Calculated volume per atom and formation energy of crystals that contain gallium

We calculated the volume per atom and formation energy of 15 crystals that contain gallium. The method was PBE. The calculations ran in the unnamed plane-wave code. Note the difference between the columns. The mean atomic mass follows from the formula, not from the calculations.

```
crystal      structure  volume per atom (Å³)  mean atomic mass (u)  formation energy (eV/atom)
AlGa4In3As8       P3m1                25.829                    78                      -0.295
AlGaO3            R-3c                 9.528                    29                      -2.298
Ta2GaMo        Heusler                16.805                   132                       0.013
GaIn6Sb7           R3m                35.599                   115                      -0.119
Mn3Ga2Co6Sb      P-3m1                12.301                    65                      -0.181
Al2GaBiSb4       P-4m2                33.404                   102                      -0.022
GaHgTeSe        P4/mmm                25.449                   119                      -0.137
ScGa5N6           P3m1                12.232                    40                      -0.609
AlGa4P5          I-4m2                20.875                    46                      -0.473
Al2Ga3InN6       P-4m2                12.017                    38                      -0.615
Ga4InP5            R3m                21.951                    55                      -0.372
MnGaNi2        Heusler                12.221                    61                      -0.285
Ga3InCd2O8        R-3m                12.479                    48                      -1.562
AlGa4In3N8          Pm                13.107                    48                      -0.292
Zr3TiAl3Ga          Pm                18.468                    59                      -0.437
```

The largest volume per atom in the table belongs to GaIn6Sb7, at 35.599 Å³. The smallest belongs to AlGaO3, at 9.528 Å³. As a rule, a larger volume per atom goes with a higher mean atomic mass in this table. Not every pair follows the trend. For AlGa4P5, the volume per atom is 20.875 Å³ and the mean atomic mass is 46 u. For Mn3Ga2Co6Sb, they are 12.301 Å³ and 65 u. So AlGa4P5 has the larger volume per atom but the lower mean atomic mass. Split the table into two groups. The 3 crystals that contain antimony have a mean volume per atom of 27.101 Å³. The rest have a mean of 16.747 Å³.